Below you'll find volumes per atom of 15 crystals of space group P6mm, as calculated with PBE in VASP. Mean atomic mass in the table comes from the formula, not from the calculations.

```
crystal   volume per atom (Å³)  mean atomic mass (u)
BeB3N3                   10.82                  11.9
Na2Al2O                  21.87                  23.2
Mg2BeS3                  29.90                  25.6
Sc3BN2                   13.03                  28.9
Sc2AlN2                  16.78                  29.0
PdB3                      9.19                  34.7
Be4Se3                   17.06                  39.0
SnF3                     15.16                  43.9
Ga3Sb                    22.46                  82.7
PbBiH3                   18.01                  83.8
Ta2Al3                   23.82                  88.6
Ti2PtTe2                 23.91                 109.2
GeSb2Te4                 34.07                 118.1
In3SbTe2                 32.24                 120.2
BiTe                     32.48                 168.3
```

- Of all entries, GeSb2Te4 shows the largest volume per atom, 34.07 Å³, and PdB3 the smallest, 9.19 Å³.
- Crystals with a larger volume per atom mostly have a higher mean atomic mass as well, though not in every case.
- Compare Mg2BeS3 with SnF3: Mg2BeS3 has the larger volume per atom, 29.90 Å³ against 15.16 Å³, while its mean atomic mass of 25.6 u is lower than the 43.9 u of SnF3.
- Na2Al2O and PdB3 break the pattern as well. The volume per atom of Na2Al2O is larger, at 21.87 Å³ compared with 9.19 Å³, but its mean atomic mass (23.2 u) is lower than that of PdB3 (34.7 u).